## Data for point defects in crystals that contain chlorine: calculated gap between filled and empty levels, distance to the site's neighbours and change in volume per atom

Listed here are 7 point defects in crystals that contain chlorine with their gap between filled and empty levels, distance to the site's neighbours and change in volume per atom. These are calculated values, obtained with PBE in VASP, not measurements.

```
crystal,crystal structure,defect,gap between filled and empty levels (eV),mean distance to neighbours (Å),change in volume (%)
RbKCl2,P4/mmm,25% Sr,0.000,3.4824,8.324
Ca3PCl3,Pm-3m,"C-doped, cell of 28 atoms",0.000,2.6862,-3.045
MnNiCl4,Cmmm,"Au-doped, cell of 24 atoms",0.000,2.6114,3.129
LiSnCl3,R3c,"Mg-doped, cell of 30 atoms",0.625,2.5444,0.874
Cs2GeCl6,Fm-3m,"Sn-doped, cell of 36 atoms",2.278,2.4777,1.135
Sr2NCl,R-3m,"In-doped, cell of 28 atoms",0.064,2.3689,-0.623
LuBi2ClO4,P4/mmm,12.5% Ti,0.090,1.9442,-1.555
```

Broadly, the distance to the site's neighbours moves against the gap between filled and empty levels: a larger gap between filled and empty levels mostly goes with a smaller distance to the site's neighbours. One exception is Mg-doped LiSnCl3. Its gap between filled and empty levels is larger than that of In-doped Sr2NCl (0.625 eV against 0.064 eV), yet its distance to the site's neighbours is larger (2.5444 Å against 2.3689 Å).